# Birefringence, band gap, effective electron mass and electronic permittivity in crystals that contain silicon

The values in the following table are the birefringence, band gap, effective electron mass and electronic permittivity of 6 crystals that contain silicon. I obtained them from EV93 calculations carried out in VASP 6.6.1. Before these calculations I relaxed the crystal structures with a different method, HSE06.

| crystal | structure | birefringence, extraordinary less ordinary index | band gap (eV) | electron mass (mₑ) | electronic relative permittivity |
|---|---|---|---|---|---|
| Ca2SiGeO6 | Fm-3m | 0.000 | 2.54 | 0.30 | 3.879 |
| SiSn3O8 | P3m1 | 0.008 | 2.31 | 0.39 | 2.330 |
| Lu2CdSiO6 | R-3 | -0.100 | 3.61 | 0.41 | 4.119 |
| SnSiO4 | P6_3mc | 0.000 | 3.33 | 0.50 | 2.160 |
| Y2CdSiO6 | R-3 | -0.107 | 4.04 | 0.50 | 4.210 |
| Si3SnO8 | P3m1 | 0.026 | 3.51 | 0.73 | 2.116 |

I find the highest electronic permittivity for Y2CdSiO6 and the lowest for Si3SnO8, at 4.210 and 2.116 respectively. On the whole, the birefringence is lower where the electronic permittivity is higher.

Compare SiSn3O8 and SnSiO4. Although the electronic permittivity of SiSn3O8 (2.330) is higher than that of SnSiO4 (2.160), the birefringence of SiSn3O8 (0.008) is higher than that of SnSiO4 (0.000). Among the crystals that contain tin, 3 in all, the electronic permittivity averages 2.202. The remaining crystals average 4.069.